The mean nearest-neighbour distance and elastic constant C33 of crystals of four elements

In this table you will find 10 crystals of four elements. I computed their mean nearest-neighbour distance and elastic constant C33 with LDA, running the unnamed code.

| crystal | structure | mean nearest-neighbour distance (Å) | C33 (GPa) |
|---|---|---|---|
| LuAl2BiO6 | P4/mmm | 1.97 | 395 |
| SrNbSbS6 | P312 | 2.49 | 43 |
| TiCoNiSi6 | I4mm | 2.32 | 246 |
| Ag2GePbO4 | P-3m1 | 2.07 | 321 |
| ZrHfAs3Se | P4mm | 2.74 | 251 |
| LaLuAl2O6 | P4/mmm | 1.98 | 408 |
| Y2ScAlN4 | R-3m | 2.24 | 416 |
| CaCoNiSn2 | I-4m2 | 2.62 | 136 |
| Hg6TeSe3S2 | P3m1 | 2.58 | 91 |
| LaAl2BiO6 | P4/mmm | 2.02 | 377 |

If I compare two crystals from the table, the one with the higher elastic constant C33 more often than not has the smaller mean nearest-neighbour distance. I would point to ZrHfAs3Se and SrNbSbS6 as a case that goes against this. Although ZrHfAs3Se has the higher elastic constant C33 (251 GPa, compared with 43 GPa), its mean nearest-neighbour distance (2.74 Å) is larger than that of SrNbSbS6 (2.49 Å). If I average the elastic constant C33 over the 4 crystals that contain aluminium, I get 399 GPa. For the rest the mean is 181 GPa. The elastic constant C33 ranges from 43 GPa for SrNbSbS6 up to 416 GPa for Y2ScAlN4.